Calculated band gap and mean nearest-neighbour distance of films with (110) faces that contain lead

The following table gives calculated band gap and mean nearest-neighbour distance for 12 films with (110) faces that contain lead. The calculations used PBEsol as implemented in Quantum ESPRESSO.

```
crystal          crystal structure                     film  band gap (eV)  mean nearest-neighbour distance (Å)
PbSe(110)                rock salt                    8.6 Å           1.02                                2.853
Pb3SeS2(110)                I4/mmm                   11.9 Å           1.00                                2.764
Pb2TeSe(110)                Pmc2_1                    6.3 Å           0.94                                2.903
PbTe(110)                rock salt                    9.1 Å           0.81                                3.042
Ba3Pb2S5(110)                    –  11 Å, Pb at the surface           0.62                                2.970
Li4MgAg2Pb(110)                  –   9 Å, Mg at the surface           0.00                                2.742
NbCoPb(110)           half-Heusler                    6.3 Å           0.00                                2.506
YPbPS(110)                  P4/mmm                   11.5 Å           0.00                                2.786
Li2CdAg4Pb(110)                  –   9 Å, Pb at the surface           0.00                                2.762
NaLi4Ag2Pb(110)                  –   9 Å, Na at the surface           0.00                                2.742
Fe2RuPb(110)               Heusler                    6.5 Å           0.00                                2.604
Li4Ag2PbSb(110)                  –   9 Å, Sb at the surface           0.00                                2.737
```

The mean nearest-neighbour distance and the band gap tend to rise together in this table. Take PbTe(110) and PbSe(110). The mean nearest-neighbour distance of PbTe(110) is larger, 3.042 Å against 2.853 Å, but its band gap, 0.81 eV, is smaller than that of PbSe(110), 1.02 eV. The mean nearest-neighbour distance ranges from 2.506 Å for NbCoPb(110) to 3.042 Å for PbTe(110). The mean nearest-neighbour distance hardly distinguishes Pb3SeS2(110) from Li2CdAg4Pb(110), at 2.764 Å and 2.762 Å, whereas the band gap differs clearly: 1.00 eV against 0.00 eV.